Below are density of states near the Fermi level, surface energy and work function of 8 films that contain lutetium. All values come from PBEsol calculations run in GPAW 26.7.0.

| crystal | crystal structure | film | DOS within 0.2 eV of the Fermi level (states/eV per atom) | surface energy (J/m²) | work function (eV) |
|---|---|---|---|---|---|
| LuAl3(10-10) | P6_3/mmc | 10.5 Å | 0.422 | 1.317 | 3.57 |
| BaLu2Zr(11-20) | P-6m2 | 6.9 Å | 1.435 | 0.754 | 2.65 |
| LaLu(11-20) | WC type | 10.6 Å | 1.693 | 0.963 | 2.92 |
| LuScPCl(11-20) | R3m | 3.8 Å | 0.687 | 1.104 | 3.13 |
| LuCoCuP2(100) | I-4m2 | 3.8 Å | 0.327 | 1.435 | 4.56 |
| LuC2(100) | I4/mmm | 7.0 Å | 0.265 | 1.465 | 3.61 |
| LuZrHf2(11-20) | P-6m2 | 8.1 Å | 1.180 | 1.739 | 3.16 |
| LuS(110) | rock salt | 7.5 Å | 0.447 | 1.178 | 3.21 |

The work function spans 2.65 eV (BaLu2Zr(11-20)) to 4.56 eV (LuCoCuP2(100)). In most cases a higher density of states near the Fermi level comes with a smaller work function. Not every pair follows this. For LaLu(11-20) the density of states near the Fermi level is 1.693 states/eV per atom, for BaLu2Zr(11-20) it is 1.435 states/eV per atom, yet the work function of LaLu(11-20), at 2.92 eV, is larger than the 2.65 eV of BaLu2Zr(11-20).